# Reading a table of point defects in crystals that contain germanium: maximum atomic spin moment and maximum gap near the Fermi level

The table below lists the maximum atomic spin moment and maximum gap near the Fermi level of 9 point defects in crystals that contain germanium, all calculated with HSEsol in VASP. It should be borne in mind that the atomic positions and cell shapes come from a prior relaxation with PBE.

```
crystal    crystal structure                                      defect  max. spin moment of an atom (μB)  max. gap near the Fermi level (eV)
HfGeO4                I4_1/a                  Nb-doped, cell of 24 atoms                             0.875                                 2.7
SiGe2SnO8               Cmm2  Ge vacancy (site 1 of 2), cell of 23 atoms                             0.724                                 2.0
SiGe3O8                 P2/m                                     12.5% N                             0.607                                 2.3
SiGeSnN4                  Pm                  Al-doped, cell of 28 atoms                             0.290                                 1.9
Mg2GeSnO6                 R3                  Bi-doped, cell of 40 atoms                             0.181                                 1.6
GeSn3O8                 Immm                  Ga-doped, cell of 24 atoms                             0.146                                 1.7
GeSnO4                  Cmmm                  Al-doped, cell of 24 atoms                             0.144                                 2.0
Ge2SeS                     –                              12.5% P, sheet                             0.109                                 1.1
GeI2                       –          I vacancy, sheet, cell of 35 atoms                             0.097                                 1.6
```

No crystal in the table exceeds the maximum gap near the Fermi level of Nb-doped HfGeO4, which is 2.7 eV, and none falls below that of Ge2SeS with 12.5% P, which is 1.1 eV. The maximum gap near the Fermi level and the maximum atomic spin moment broadly rise together: the crystals with a larger maximum gap near the Fermi level are, for the most part, those with a larger maximum atomic spin moment. Compare Al-doped GeSnO4 with Bi-doped Mg2GeSnO6: Al-doped GeSnO4 has the larger maximum gap near the Fermi level, 2.0 eV as against 1.6 eV, and yet its maximum atomic spin moment (0.144 μB) is smaller than that of Bi-doped Mg2GeSnO6 (0.181 μB). The 6 crystals that contain oxygen have a mean maximum gap near the Fermi level of 2.0 eV, while the others average 1.5 eV.